We calculated the electron affinity, ionisation energy and minimum direct gap of 6 films that contain cadmium. The method was PW91. The calculations ran in PySCF 2.15.1. These calculations start from structures relaxed with PBEsol.

```
crystal         crystal structure                    film  electron affinity (eV)  ionisation energy (eV)  minimum direct gap (eV)
CdS(110)              zinc blende                   8.2 Å                    4.27                   6.037                      1.8
Cd2SeS(110)                     –   9 Å, S at the surface                    4.36                   5.819                      1.5
CdSe(110)                       –  9 Å, Se at the surface                    4.20                   5.679                      1.5
CdHgTeS(11-20)                R3m                   8.7 Å                    4.27                   5.316                      1.0
Cd2TeSe(110)                    –  9 Å, Te at the surface                    3.82                   5.174                      1.4
CdPbSe2(11-20)               R-3m                   8.3 Å                    3.85                   4.856                      1.4
```

No crystal in the table has an electron affinity above that of Cd2SeS(110), which is 4.36 eV. No crystal has one below that of Cd2TeSe(110), which is 3.82 eV. The electron affinity and the ionisation energy tend to rise together. There may be exceptions. Compare Cd2SeS(110) with CdS(110). Cd2SeS(110) has an electron affinity of 4.36 eV, CdS(110) one of 4.27 eV. Still, Cd2SeS(110) has a lower ionisation energy, with 5.819 eV against 6.037 eV. Averaged over the 3 crystals that contain sulfur, the electron affinity is 4.30 eV. Averaged over the others, it is 3.96 eV.